**A table of band gaps for crystals that contain oxygen**

Using PBEsol in SIESTA, we calculated the band gaps of 11 crystals that contain oxygen, and the results are listed below. For the record, PBE was used to relax the crystal structures before these values were calculated. For mean atomic mass, the formula is all that is needed, so this column is not a calculated property.

| crystal | structure | band gap (eV) | mean atomic mass (u) |
|---|---|---|---|
| TaGaSn2O6 | P4/mmm | 1.44 | 58.4 |
| ZrNbPb2O6 | P4/mmm | 0.00 | 69.5 |
| Mg4CdO5 | R-3m | 2.22 | 29.0 |
| LiHf2BiO6 | P4/mmm | 1.80 | 66.9 |
| HfTiO4 | C2/m | 2.63 | 48.4 |
| ZrTa2SiO8 | P-4m2 | 0.00 | 50.8 |
| LiTi2BiO6 | P4/mmm | 1.93 | 40.8 |
| LuTaO4 | P2_1/c | 3.64 | 70.0 |
| Zr3SiO8 | P-4m2 | 1.52 | 35.8 |
| VO2 | C2/m | 0.00 | 27.6 |
| TiWO5 | Pmn2_1 | 1.06 | 44.5 |

For these crystals, mean atomic mass and band gap do not follow each other in any clear way. A mean band gap of 0.51 eV applies to the 3 crystals that contain zirconium, against 1.84 eV for all other entries. The mean atomic mass of ZrNbPb2O6 is 69.5 u, almost the same as the 70.0 u of LuTaO4. Their band gap values are clearly apart, though, at 0.00 eV and 3.64 eV. Calculations of this kind say nothing about whether all these crystals can be made. Some of them exist only as predictions.